Volume per atom, minimum direct gap and effective electron mass of crystals that contain barium

Here we list 10 crystals that contain barium together with their volume per atom, minimum direct gap and effective electron mass. The values are results of PBEsol calculations that we run in VASP 6.6.1. The mean atomic mass is not a calculated result. It follows from the formula.

| crystal | structure | volume per atom (Å³) | minimum direct gap (eV) | electron mass (mₑ) | mean atomic mass (u) |
|---|---|---|---|---|---|
| BaSrTi2O6 | Pm | 12.319 | 2.329 | 0.64 | 41.67 |
| Ba2WPbO6 | I4/m | 15.823 | 1.954 | 0.66 | 76.17 |
| Ba2ZrPbO6 | Fm-3m | 15.168 | 2.392 | 0.37 | 66.91 |
| BaCaTi2O6 | Cmcm | 11.916 | 1.939 | 0.61 | 36.91 |
| BaHfIn2O6 | P4/mmm | 13.547 | 1.734 | 0.44 | 64.15 |
| BaMgWMoO8 | I-4 | 13.648 | 3.157 | 1.57 | 47.45 |
| BaWS4 | I4_1/a | 27.450 | 1.465 | 1.30 | 74.90 |
| Ba2CdO3 | C2/c | 18.772 | 2.096 | 0.40 | 72.51 |
| Ba2In2O5 | Ima2 | 16.800 | 0.962 | 0.25 | 64.92 |
| BaPS3 | P2_1/c | 24.960 | 3.056 | 1.24 | 52.90 |

For volume per atom, the values run between 11.916 Å³ for BaCaTi2O6 and 27.450 Å³ for BaWS4. Crystals with a higher mean atomic mass mostly have a larger volume per atom as well. Compare Ba2WPbO6 with BaPS3: Ba2WPbO6 has the higher mean atomic mass, 76.17 u against 52.90 u, while its volume per atom of 15.823 Å³ is smaller than the 24.960 Å³ of BaPS3. With 76.17 u and 74.90 u, Ba2WPbO6 and BaWS4 hardly differ in mean atomic mass. Their volumes per atom, 15.823 Å³ and 27.450 Å³, differ clearly.